Table of electron affinity, mean nearest-neighbour distance, minimum direct gap and ionisation energy for films that contain arsenic

For this table I ran CP2K 2026.2 with LDA on 13 films that contain arsenic and took their electron affinity, mean nearest-neighbour distance, minimum direct gap and ionisation energy from the output.

| crystal | crystal structure | film | electron affinity (eV) | mean nearest-neighbour distance (Å) | minimum direct gap (eV) | ionisation energy (eV) |
|---|---|---|---|---|---|---|
| NaAsF6(001) | – | 8 Å, F at the surface | 4.69 | 1.80 | 5.2 | 9.885 |
| B3AsN2(100) | Imm2 | 8.6 Å | 4.43 | 1.61 | 1.7 | 5.908 |
| Zn7Al7As2P5S7(11-20) | – | 13 Å, As at the surface | 4.13 | 2.30 | 2.0 | 5.840 |
| BAs(110) | zinc blende | 6.8 Å | 4.94 | 2.00 | 1.6 | 5.393 |
| Al3InBAs5(11-20) | R3m | 3.9 Å | 3.94 | 2.28 | 1.6 | 5.376 |
| In2AsP(11-20) | P3m1 | 8.4 Å | 4.10 | 2.53 | 1.3 | 5.361 |
| Al2GaAs2P(010) | Imm2 | 5.9 Å | 4.96 | 2.38 | 0.6 | 5.351 |
| AlInAs2(11-20) | P3m1 | 10.4 Å | 4.04 | 2.47 | 1.2 | 5.242 |
| Ga3As2P(010) | Imm2 | 5.9 Å | 4.99 | 2.38 | 0.8 | 5.204 |
| AlGaSbAs(11-20) | P3m1 | 6.2 Å | 4.76 | 2.47 | 0.9 | 5.177 |
| Al5SbAs2P2(010) | Imm2 | 8.1 Å | 4.40 | 2.39 | 1.0 | 5.061 |
| In2SbAs(110) | I-42d | 8.9 Å | 4.05 | 2.65 | 0.8 | 4.834 |
| LaAs2(001) | P2_1/c | 10.2 Å | 3.41 | 2.66 | 0.3 | 3.598 |

I get the largest mean nearest-neighbour distance for LaAs2(001) (2.66 Å) and the smallest mean nearest-neighbour distance for B3AsN2(100) (1.61 Å). I see a general trend: a larger mean nearest-neighbour distance usually comes with a lower ionisation energy. I'd point out In2AsP(11-20) and Ga3As2P(010) as a counterexample. In2AsP(11-20) has a mean nearest-neighbour distance of 2.53 Å and Ga3As2P(010) one of 2.38 Å, while their ionisation energies are 5.361 eV and 5.204 eV, so the ionisation energy of In2AsP(11-20) is higher.